The values of extinction coefficient at 193 nm, refractive index at 193 nm and onset of strong absorption below were calculated, not measured. They cover 7 crystals that contain nitrogen and were obtained with r2SCAN (shifted to the DD-RSH-CAM gap) in VASP 6.6.1.

```json
[
  {"crystal": "BaHfN2O8", "structure": "P-3m1", "extinction coefficient at 193 nm": 0.00, "refractive index at 193 nm": 1.8, "onset of absorption above 10 per μm (eV)": 8.3},
  {"crystal": "Si5SnN8", "structure": "Pm", "extinction coefficient at 193 nm": 0.14, "refractive index at 193 nm": 2.3, "onset of absorption above 10 per μm (eV)": 6.5},
  {"crystal": "Ge2PN3", "structure": "P2_1", "extinction coefficient at 193 nm": 1.75, "refractive index at 193 nm": 2.5, "onset of absorption above 10 per μm (eV)": 2.7},
  {"crystal": "ZnSiN2", "structure": "Pna2_1", "extinction coefficient at 193 nm": 0.12, "refractive index at 193 nm": 2.5, "onset of absorption above 10 per μm (eV)": 6.8},
  {"crystal": "Si2PN3", "structure": "P2_1", "extinction coefficient at 193 nm": 1.27, "refractive index at 193 nm": 3.0, "onset of absorption above 10 per μm (eV)": 4.0},
  {"crystal": "Sc3Ga5N8", "structure": "I-4m2", "extinction coefficient at 193 nm": 1.71, "refractive index at 193 nm": 3.2, "onset of absorption above 10 per μm (eV)": 4.7},
  {"crystal": "ScN", "structure": "zinc blende", "extinction coefficient at 193 nm": 1.12, "refractive index at 193 nm": 3.2, "onset of absorption above 10 per μm (eV)": 4.2}
]
```

Crystals with a higher onset of strong absorption mostly have a lower extinction coefficient at 193 nm. Sc3Ga5N8 and Si2PN3 go against the tendency. The onset of strong absorption is higher for Sc3Ga5N8, at 4.7 eV against 4.0 eV. Its extinction coefficient at 193 nm is still higher, at 1.71 against 1.27. Of all entries, BaHfN2O8 has the highest onset of strong absorption (8.3 eV). Ge2PN3 has the lowest (2.7 eV).